# Table of bulk modulus, elastic constant C33 and maximum zone-centre phonon frequency without LO shift for crystals of space group R-3m

Values of bulk modulus, elastic constant C33 and maximum zone-centre phonon frequency without LO shift for 7 crystals of space group R-3m. They were calculated in UPET 0.3.1 with PET-MAD-S 1.6.

```
crystal   bulk modulus (GPa)  C33 (GPa)  max. phonon at Γ, no LO shift (cm⁻¹)
LiNbP2                 66.46       86.0                                   365
Hf2Mo3C5              269.90      421.0                                   638
Zr2Hf3N5              219.04      342.8                                   511
MgPbS2                 63.70      117.6                                   266
Ta3WC4                278.03      407.4                                   647
Tl2BrCl                19.56       22.1                                   121
Ga2TeS                 58.08       93.2                                   180
```

Every crystal holds the same place in the list by bulk modulus as in the list by maximum zone-centre phonon frequency without LO shift. For maximum zone-centre phonon frequency without LO shift, the top value is 647 cm⁻¹, for Ta3WC4. The bottom value is 121 cm⁻¹, for Tl2BrCl.